Using Quantum ESPRESSO with PBEsol, I calculated the density and volume per atom of 16 crystals of space group I4/mmm, and these are the values. The mean atomic mass is not a calculated result but follows from the formula.

```
crystal,density (g/cm³),volume per atom (Å³),mean atomic mass (u)
Sr2Fe2S2OF2,4.852,15.403,45.0
Ti3Ru4,9.162,14.186,78.3
InPd3,11.527,15.633,108.5
Sr3Hf2O7,6.996,14.475,61.0
Zr3Hf2N5,10.013,11.621,70.1
Pb5Te4S,8.222,31.880,157.8
YAu2Si2,9.960,17.973,107.8
LiCuO,4.316,11.092,28.8
Cd4PtRh,10.034,20.621,124.6
TiAl2Mo,5.408,15.182,49.4
Al2O3,2.855,11.861,20.4
Ge,4.991,24.166,72.6
FeCo2,8.969,10.721,57.9
Na3In2F5,4.309,15.168,39.4
Mn2NiPd,8.644,13.207,68.7
Sc2BC2,3.599,11.512,24.9
```

Crystals with a higher mean atomic mass mostly have a larger volume per atom as well. Compared with Sr2Fe2S2OF2, Zr3Hf2N5 has a higher mean atomic mass (70.1 u against 45.0 u) and still a volume per atom that is smaller (11.621 Å³ against 15.403 Å³).

FeCo2 likewise does not follow the tendency when compared with Al2O3. Its mean atomic mass is higher (57.9 u versus 20.4 u), but its volume per atom is smaller (10.721 Å³ versus 11.861 Å³). Of all entries, Pb5Te4S shows the largest volume per atom, at 31.880 Å³, while the smallest volume per atom belongs to FeCo2, at 10.721 Å³.